**Table of mean nearest-neighbour distance and formation energy for crystals that contain gallium**

Listed here are 9 crystals that contain gallium together with their mean nearest-neighbour distance and formation energy, which were obtained from PBEsol calculations in VASP. The column of mean atomic masses is derived from the formulas rather than computed.

| crystal | mean nearest-neighbour distance (Å) | formation energy (eV/atom) | mean atomic mass (u) |
|---|---|---|---|
| MgGaTe2I (P2/m) | 2.7936 | -0.3744 | 95 |
| BaAl2Ga2 (Imm2) | 2.7935 | -0.3601 | 66 |
| GaIn2P3 (Cmcm) | 2.4429 | 0.0213 | 65 |
| Ga3InP4 (P-4m2) | 2.3840 | -0.3350 | 56 |
| Lu2AlGaB8 (Amm2) | 1.9535 | -0.4121 | 44 |
| Zn6Al3GaO12 (Cm) | 1.9285 | -2.0324 | 33 |
| YAl4Ga3N8 (Pm) | 1.9211 | -1.1009 | 32 |
| V2AlGaO8 (P-1) | 1.7979 | -2.4235 | 27 |
| GaH3 (Fd-3m) | 1.7381 | 0.2013 | 18 |

Every crystal holds the same position in the order by mean nearest-neighbour distance as in the order by mean atomic mass. Of all entries, GaH3 has the smallest mean nearest-neighbour distance at 1.7381 Å, whereas MgGaTe2I reaches 2.7936 Å, the largest mean nearest-neighbour distance listed.